Below are revPBE+D3(BJ) values of electron affinity and band gap for 6 films that contain aluminium, all calculated with SIESTA 5.4.2. All calculations used structures relaxed beforehand with PBEsol.

| crystal | crystal structure | film | electron affinity (eV) | band gap (eV) |
|---|---|---|---|---|
| LiAlO2(001) | P4_12_12 | 6.3 Å | 2.28 | 3.988 |
| AlB2N3(11-20) | P3m1 | 8.2 Å | 2.87 | 2.248 |
| GaAlSb2(11-20) | R3m | 4.3 Å | 3.40 | 1.322 |
| AlGaInN3(100) | P2_1 | 4.9 Å | 3.86 | 0.909 |
| Al3In2As2P3(11-20) | R3m | 8.1 Å | 3.90 | 1.367 |
| AlGa2AsP2(010) | Cm | 5.9 Å | 4.78 | 0.361 |

The band gap is usually smaller where the electron affinity is larger. Exceptions exist. One is Al3In2As2P3(11-20), whose electron affinity of 3.90 eV is larger than the 3.40 eV of GaAlSb2(11-20), while its band gap of 1.367 eV is larger than the 1.322 eV of GaAlSb2(11-20).